## Crystals that contain yttrium: formation energy, band gap and volume per atom

What follows is a table of 10 crystals that contain yttrium. The formation energy, band gap and volume per atom in it were calculated at the r2SCAN level with VASP. The mean atomic mass isn't a calculated result. It follows directly from the chemical formula.

| crystal | formation energy (eV/atom) | band gap (eV) | volume per atom (Å³) | mean atomic mass (u) |
|---|---|---|---|---|
| LuY2ScO6 (R3) | -3.8042 | 4.829 | 14.636 | 49 |
| LuYCl3F3 (Fmm2) | -3.4388 | 4.997 | 26.557 | 53 |
| Y4As2O3 (P-6m2) | -2.6351 | 0.000 | 19.065 | 61 |
| Y3BiCl12 (Im-3m) | -2.1660 | 4.268 | 37.175 | 56 |
| YSc6GaN8 (C2) | -1.8749 | 0.732 | 11.680 | 34 |
| Y5Al3N8 (C2/m) | -1.5473 | 1.421 | 12.808 | 40 |
| YSc3In4N8 (P3m1) | -1.0003 | 1.326 | 15.409 | 50 |
| CaYCu3S4 (P-43m) | -0.9813 | 1.579 | 22.324 | 50 |
| Y3Al3NiPd2 (P-6) | -0.8044 | 0.000 | 19.315 | 69 |
| Y3In2BN6 (P4mm) | -0.7004 | 0.000 | 13.284 | 49 |

Volume per atom and mean atomic mass broadly move in the same direction in this set: a larger volume per atom tends to come with a higher mean atomic mass. For LuYCl3F3 and Y4As2O3, the volume per atom is 26.557 Å³ and 19.065 Å³, and the mean atomic mass is 53 u and 61 u. Here the crystal with the larger volume per atom has the lower mean atomic mass, against the tendency.